The lattice parameter b and mean nearest-neighbour distance shown for these 20 crystals of space group P2_1/m that contain silicon are calculated values, obtained with PET-OMAD-S in UPET. One column stands apart: the mean atomic mass follows from the composition, not from the calculations.

```
crystal	b (Å)	mean nearest-neighbour distance (Å)	mean atomic mass (u)
Si2GeSb4	4.16	2.6390	88.0
Ni2SiGe	3.39	2.2945	54.5
SiGe3	3.94	2.4093	61.5
TiPdSi2	3.62	2.4220	52.6
Si2PbN4	3.09	1.7857	45.6
PtIrSi2	3.56	2.4067	110.9
Si2GeP4	3.67	2.2619	36.1
NiPtSiGe	3.55	2.3426	88.6
Si2CN4	2.76	1.5757	17.7
HfTi3Si4	3.65	2.4868	54.3
Pd2SiGe	3.47	2.4534	78.4
Si2GeN4	2.97	1.7495	26.4
ZrTaSi2	3.78	2.5463	82.1
Ge2SiN4	3.02	1.7783	32.8
SiGe2Sb4	4.19	2.6633	94.3
PdPtSi2	3.55	2.4259	89.4
HfSi2N4	3.05	1.7792	41.5
SiGe2P4	3.69	2.2945	42.5
CoPt3Si4	3.55	2.3589	94.6
HfTiSi2	3.67	2.5154	70.6
```

As a rule, though not without exceptions, the lattice parameter b is larger where the mean nearest-neighbour distance is larger. One pair that goes against it is Pd2SiGe and Si2GeP4. Although Pd2SiGe has the larger mean nearest-neighbour distance, 2.4534 Å compared with 2.2619 Å, its lattice parameter b of 3.47 Å is smaller than the 3.67 Å of Si2GeP4.

At the top stands SiGe2Sb4, whose lattice parameter b of 4.19 Å is the largest in the table. At the other end lies Si2CN4, at 2.76 Å. Splitting the table helps: the 5 entries that contain nitrogen average 2.98 Å in lattice parameter b, the remaining ones 3.70 Å.